# Computed band gaps for a set of crystals that contain aluminium

We compute the band gaps of 13 crystals that contain aluminium with mBJ, using VASP, and collect the results in the table below. A preceding relaxation with PBEsol provides the crystal structures used here. Unlike the other columns, the mean atomic mass is not a calculated result. It follows from the formula alone.

```
crystal      structure  mean atomic mass (u)  band gap (eV)
Al2GaIn2Sb5       Imm2                    96          1.018
Al2GaIn4As7         C2                    79          1.273
Al3BSb4           Amm2                    72          0.235
Al2Ga2Bi2S9       Pbam                    60          2.018
AlInP2           F-43m                    51          2.016
AlInP2              Cm                    51          2.364
Al2AsP           P-4m2                    40          2.002
Al5As2P3           R3m                    38          1.994
Al4GaInN6           Cm                    31          3.118
CaZrAl2O6          R32                    28          4.568
Al3BP4           P-43m                    27          1.746
YAl4N5            Immm                    27          2.541
ScAl5N6           C2/m                    22          3.655
```

A higher mean atomic mass mostly goes with a smaller band gap in this set. The trend does not hold for AlInP2 (Cm) and Al3BP4. Although the mean atomic mass of AlInP2 (Cm) is higher (51 u against 27 u), its band gap is larger (2.364 eV against 1.746 eV). For the 3 entries that contain nitrogen, the average band gap comes to 3.105 eV, while the remaining entries average 1.923 eV. The table spans band gap values between 0.235 eV, for Al3BSb4, and 4.568 eV, for CaZrAl2O6.

Whether all of these crystals can be prepared remains open from such calculations, since some exist only on paper.